Formation energy and volume per atom for a set of crystals that contain phosphorus

Calculations with MACE-MPA-0 in MACE provided the formation energy and volume per atom of the 16 crystals that contain phosphorus in the table.

<table>
<tr><th>crystal</th><th>structure</th><th>formation energy (eV/atom)</th><th>volume per atom (Å³)</th></tr>
<tr><td>HfGeSn2P4</td><td>Cm</td><td>-0.06</td><td>26.930</td></tr>
<tr><td>SiP2</td><td>Pa-3</td><td>-0.13</td><td>15.814</td></tr>
<tr><td>In7As3P4</td><td>R3m</td><td>-0.23</td><td>27.931</td></tr>
<tr><td>Ga3SbAsP</td><td>Imm2</td><td>-0.28</td><td>24.559</td></tr>
<tr><td>GaIn2P3</td><td>C222_1</td><td>-0.29</td><td>24.692</td></tr>
<tr><td>Ga2In2AsP3</td><td>Pmm2</td><td>-0.30</td><td>24.420</td></tr>
<tr><td>Ga5InAs3P3</td><td>Pm</td><td>-0.36</td><td>23.165</td></tr>
<tr><td>AlGa4In3P8</td><td>Pm</td><td>-0.36</td><td>23.010</td></tr>
<tr><td>Al5As4P</td><td>Imm2</td><td>-0.51</td><td>22.803</td></tr>
<tr><td>Al4GaP5</td><td>R3m</td><td>-0.59</td><td>20.735</td></tr>
<tr><td>FeMoP</td><td>Pnma</td><td>-0.62</td><td>12.005</td></tr>
<tr><td>ScGaPN</td><td>I-4m2</td><td>-0.64</td><td>14.647</td></tr>
<tr><td>ScAl2P3</td><td>P-6m2</td><td>-0.68</td><td>16.924</td></tr>
<tr><td>ScTaSbP</td><td>P-6m2</td><td>-0.81</td><td>19.693</td></tr>
<tr><td>YAl3P3N</td><td>Cm</td><td>-0.87</td><td>19.824</td></tr>
<tr><td>GaPN2O</td><td>Cm</td><td>-0.90</td><td>12.219</td></tr>
</table>

For most pairs of crystals in the table, the one with the higher formation energy also has the larger volume per atom. Although the formation energy of SiP2 (-0.13 eV/atom) is higher than that of Ga5InAs3P3 (-0.36 eV/atom), the volume per atom of SiP2 (15.814 Å³) is smaller than that of Ga5InAs3P3 (23.165 Å³). HfGeSn2P4 has the highest formation energy of all entries, -0.06 eV/atom, while GaPN2O has the lowest formation energy, -0.90 eV/atom. For the 3 crystals that contain nitrogen, the mean formation energy is -0.80 eV/atom. For the remaining crystals it is -0.40 eV/atom.